For 10 crystals that contain bismuth I calculated the maximum zone-centre phonon frequency without LO shift, minimum optical phonon frequency and formation energy with PBE, using VASP, and collected the results below.

```
crystal       structure  max. phonon at Γ, no LO shift (cm⁻¹)  min. optical phonon at Γ (cm⁻¹)  formation energy (eV/atom)
LiBiO2             R-3m                                   406                           −179.8                      −1.321
AlPb2BiO6         Fm-3m                                   681                           −156.7                      −1.392
BeBi3PS4          P-43m                                   600                           −116.4                      −0.178
LiBiS3             R-3c                                   379                           −110.2                      −0.145
Sr6BiAsN2         Fm-3m                                   382                            −31.2                      −0.867
Cu2AuBi           F-43m                                    88                             41.1                       0.268
Ba2InBi            Amm2                                   103                             41.2                      −0.673
TaSi2BiO8         I-4m2                                  1020                            105.4                      −2.360
YPtBi      half-Heusler                                   154                            108.0                      −1.041
AlWBi              I4mm                                   293                            113.0                       0.479
```

The highest formation energy belongs to AlWBi (0.479 eV/atom), the lowest to TaSi2BiO8 (−2.360 eV/atom). Formation energy and maximum zone-centre phonon frequency without LO shift tend to move in opposite directions here. The crystals with a higher formation energy mostly show a lower maximum zone-centre phonon frequency without LO shift.

BeBi3PS4 and YPtBi go against this. BeBi3PS4 has the higher formation energy of the two (−0.178 eV/atom against −1.041 eV/atom), yet its maximum zone-centre phonon frequency without LO shift is higher: 600 cm⁻¹ against 154 cm⁻¹. Splitting the table: 3 crystals contain oxygen, and their mean formation energy is −1.691 eV/atom, against −0.308 eV/atom for the remaining ones. Heads-up on the table: negative phonon frequencies here mean imaginary ones. A structure that has them is not stable in this form.